Point defects in crystals that contain titanium compared by density of states near the Fermi level and maximum shift of a host atom

Below are 18 point defects in crystals that contain titanium. Their density of states near the Fermi level and maximum shift of a host atom were calculated using PBE as implemented in Quantum ESPRESSO 7.5.

```json
[
  {"crystal": "Ti3Co20B6", "crystal structure": "Fm-3m", "defect": "B-on-Co antisite (14-fold site), cell of 29 atoms", "DOS within 0.4 eV of the Fermi level (states/eV per atom)": 1.03, "max. shift of a host atom (Å)": 0.11},
  {"crystal": "Ti2Zn", "crystal structure": "I4/mmm", "defect": "Ti vacancy, cell of 26 atoms", "DOS within 0.4 eV of the Fermi level (states/eV per atom)": 0.97, "max. shift of a host atom (Å)": 0.23},
  {"crystal": "Ti2Cd", "crystal structure": "I4/mmm", "defect": "Cd vacancy, cell of 26 atoms", "DOS within 0.4 eV of the Fermi level (states/eV per atom)": 0.84, "max. shift of a host atom (Å)": 0.14},
  {"crystal": "ZrTiH2", "crystal structure": "P-4m2", "defect": "H vacancy (next to 4 Ti), cell of 31 atoms", "DOS within 0.4 eV of the Fermi level (states/eV per atom)": 0.65, "max. shift of a host atom (Å)": 0.09},
  {"crystal": "TiNbRu2", "crystal structure": "Heusler", "defect": "Ti vacancy, cell of 31 atoms", "DOS within 0.4 eV of the Fermi level (states/eV per atom)": 0.61, "max. shift of a host atom (Å)": 0.07},
  {"crystal": "HfTiW4", "crystal structure": "F-43m", "defect": "Hf-on-W antisite, cell of 24 atoms", "DOS within 0.4 eV of the Fermi level (states/eV per atom)": 0.56, "max. shift of a host atom (Å)": 0.05},
  {"crystal": "Ti3WSi4", "crystal structure": "Pmm2", "defect": "Si-on-W antisite, cell of 32 atoms", "DOS within 0.4 eV of the Fermi level (states/eV per atom)": 0.53, "max. shift of a host atom (Å)": 0.14},
  {"crystal": "TiNbAlC", "crystal structure": "P-3m1", "defect": "C-on-Al antisite, cell of 32 atoms", "DOS within 0.4 eV of the Fermi level (states/eV per atom)": 0.43, "max. shift of a host atom (Å)": 0.12},
  {"crystal": "Ti3CN2", "crystal structure": "P-3m1", "defect": "N vacancy, cell of 23 atoms", "DOS within 0.4 eV of the Fermi level (states/eV per atom)": 0.38, "max. shift of a host atom (Å)": 0.07},
  {"crystal": "TiTaCN", "crystal structure": "P4/mmm", "defect": "C-on-N antisite, cell of 32 atoms", "DOS within 0.4 eV of the Fermi level (states/eV per atom)": 0.35, "max. shift of a host atom (Å)": 0.04},
  {"crystal": "Hf2Ti3C2N3", "crystal structure": "R3m", "defect": "C vacancy (next to 3 Hf and 3 Ti), cell of 39 atoms", "DOS within 0.4 eV of the Fermi level (states/eV per atom)": 0.35, "max. shift of a host atom (Å)": 0.12},
  {"crystal": "TiTa2Si4Ge2", "crystal structure": "C2", "defect": "Ta vacancy, cell of 26 atoms", "DOS within 0.4 eV of the Fermi level (states/eV per atom)": 0.34, "max. shift of a host atom (Å)": 0.16},
  {"crystal": "TiRu", "crystal structure": "CsCl type", "defect": "O interstitial, cell of 33 atoms", "DOS within 0.4 eV of the Fermi level (states/eV per atom)": 0.34, "max. shift of a host atom (Å)": 0.40},
  {"crystal": "Ti2CN", "crystal structure": "R-3m", "defect": "N-on-C antisite, cell of 28 atoms", "DOS within 0.4 eV of the Fermi level (states/eV per atom)": 0.34, "max. shift of a host atom (Å)": 0.01},
  {"crystal": "ZrTiN2", "crystal structure": "R-3m", "defect": "Ti vacancy, cell of 27 atoms", "DOS within 0.4 eV of the Fermi level (states/eV per atom)": 0.30, "max. shift of a host atom (Å)": 0.12},
  {"crystal": "HfTiCN", "crystal structure": "R3m", "defect": "H interstitial, cell of 29 atoms", "DOS within 0.4 eV of the Fermi level (states/eV per atom)": 0.30, "max. shift of a host atom (Å)": 0.16},
  {"crystal": "ZrTiC2", "crystal structure": "R-3m", "defect": "O interstitial, cell of 29 atoms", "DOS within 0.4 eV of the Fermi level (states/eV per atom)": 0.19, "max. shift of a host atom (Å)": 0.22},
  {"crystal": "Sr3Ti2NbO9", "crystal structure": "P4/mmm", "defect": "Sr vacancy (site 2 of 2), cell of 29 atoms", "DOS within 0.4 eV of the Fermi level (states/eV per atom)": 0.00, "max. shift of a host atom (Å)": 0.13}
]
```

In this table there is no clear relation between maximum shift of a host atom and density of states near the Fermi level. Of these crystals, the B-on-Co antisite in Ti3Co20B6 has the highest density of states near the Fermi level, at 1.03 states/eV per atom, whilst the Sr vacancy in Sr3Ti2NbO9 has the lowest density of states near the Fermi level, at 0.00 states/eV per atom.